### Crystals of space group P3m1 and their calculated shear modulus, maximum zone-centre phonon frequency without LO shift and elastic constant C13

I used UPET with PET-MAD-S 1.6 to calculate the shear modulus, maximum zone-centre phonon frequency without LO shift and elastic constant C13 of 17 crystals of space group P3m1, and the table lists the results.

```
crystal,shear modulus (GPa),"max. phonon at Γ, no LO shift (cm⁻¹)",C13 (GPa)
Nb5MoAs3C3,94.6,628.27,156.3
Zn3TeSe2,27.3,238.91,30.9
In2AsP,27.7,319.00,33.6
HfTiVN3,144.0,589.26,166.5
Zr4Ge3Sn,14.9,244.25,73.5
NbGaN2,83.7,721.95,135.1
AlGa5As2P4,45.4,466.89,26.6
Ta2W2MoN5,119.7,543.92,171.6
Zr2MoCN2,121.1,640.61,161.4
Hg4Se3S,14.5,239.09,34.0
BeGeAs2,47.1,524.72,22.6
In2BAs2N,31.8,953.44,60.6
Ge4SnC,33.7,623.35,45.4
TaWGe,71.8,247.91,144.7
Mg6TeSe3S2,17.5,390.95,33.4
Al2GaBAs4,48.8,618.70,32.8
ScAuSe2,11.2,293.23,9.8
```

Among these crystals, the elastic constant C13 reaches its maximum of 171.6 GPa for Ta2W2MoN5 and its minimum of 9.8 GPa for ScAuSe2. Crystals with a higher shear modulus mostly have a higher elastic constant C13 as well. Compared with Zr4Ge3Sn, BeGeAs2 has a higher shear modulus, 47.1 GPa against 14.9 GPa. Its elastic constant C13, however, is lower: 22.6 GPa for BeGeAs2 and 73.5 GPa for Zr4Ge3Sn. The 3 crystals that contain molybdenum have a mean elastic constant C13 of 163.1 GPa, and the others one of 60.7 GPa.